Calculated distance to the site's neighbours and change in volume per atom for point defects in crystals that contain selenium

Using VASP 6.6.1 and PBE+D3(BJ), the distance to the site's neighbours and change in volume per atom were calculated for 11 point defects in crystals that contain selenium, as listed in the table below.

```
crystal      crystal structure                                                                defect  mean distance to neighbours (Å)  change in volume (%)
TaMoSe4                  P-3m1                                             I-doped, cell of 36 atoms                            2.799                   1.0
MgAl2Se2S2                R-3m                     12.5% I, −2.4% biaxial strain in the (0001) plane                            2.807                   0.9
Mo4Se3S5                  P3m1                                            Sb-doped, cell of 36 atoms                            2.776                   0.4
W2Mo2Se7S                 P3m1                                            Nb-doped, cell of 36 atoms                            2.565                   0.3
Ga2In6Se5S3               P3m1                                                              16.7% Pb                            2.829                   0.2
GaInTeSe                   R3m  Br-doped, −2.4% biaxial strain in the (0001) plane, cell of 28 atoms                            2.827                   0.0
GaIn3Se4                  P3m1                                            Cl-doped, cell of 32 atoms                            2.741                  −0.1
Mo2TeSe3                  P3m1                                                              5.56% Cl                            2.485                  −0.6
ScSbTe2Se                  R3m                                                              12.5% Cl                            2.660                  −1.4
Hf4TeSe7                    Pm                                             P-doped, cell of 24 atoms                            2.541                  −1.7
GaInSe2                 P6_3mc                       25% P, −1.5% biaxial strain in the (0001) plane                            2.302                  −4.0
```

- As a rule, the distance to the site's neighbours and the change in volume per atom go up together here, though not in every case.
- Ga2In6Se5S3 with 16.7% Pb and I-doped TaMoSe4 go against this: Ga2In6Se5S3 with 16.7% Pb has a distance to the site's neighbours of 2.829 Å and I-doped TaMoSe4 one of 2.799 Å, but the change in volume per atom is 0.2 % for Ga2In6Se5S3 with 16.7% Pb and 1.0 % for I-doped TaMoSe4, so that of Ga2In6Se5S3 with 16.7% Pb is smaller.
- Likewise, Br-doped GaInTeSe does not follow the pattern relative to Sb-doped Mo4Se3S5. Its distance to the site's neighbours is larger (2.827 Å, compared with 2.776 Å for Sb-doped Mo4Se3S5), and yet its change in volume per atom of 0.0 % is smaller than the value of 0.4 % for Sb-doped Mo4Se3S5.
- Ga2In6Se5S3 with 16.7% Pb has the largest distance to the site's neighbours in the table, at 2.829 Å, and GaInSe2 with 25% P the smallest, at 2.302 Å.